## Crystals of space group R-3m: density of states near the Fermi level and mean nearest-neighbour distance

The table lists 13 crystals of space group R-3m. For each crystal it gives the density of states near the Fermi level and mean nearest-neighbour distance. All values were calculated with rev-vdW-DF2 in CP2K.

| crystal | DOS within 0.2 eV of the Fermi level (states/eV per atom) | mean nearest-neighbour distance (Å) |
|---|---|---|
| TaMo | 0.756 | 2.765 |
| NbS2 | 0.593 | 2.487 |
| Sr2N | 0.328 | 2.615 |
| GeSn | 0.198 | 2.676 |
| ZrHfC2 | 0.141 | 2.320 |
| FeCoSi4 | 0.601 | 2.325 |
| ZrTiGe2 | 0.271 | 2.641 |
| Ti2V2WC5 | 0.357 | 2.123 |
| Hf2PN | 0.198 | 2.366 |
| Ca2N | 0.302 | 2.431 |
| Ba2N | 0.583 | 2.785 |
| Ag | 0.276 | 2.901 |
| Al2Cu5Ag | 0.272 | 2.517 |

The highest density of states near the Fermi level belongs to TaMo, with 0.756 states/eV per atom. The lowest belongs to ZrHfC2, with 0.141 states/eV per atom. In this table, the density of states near the Fermi level and the mean nearest-neighbour distance show no clear relation. Only one element differs along Ca2N 0.302 states/eV per atom, Sr2N 0.328 states/eV per atom, Ba2N 0.583 states/eV per atom. It moves down the periodic table within its group. The density of states near the Fermi level goes up each time.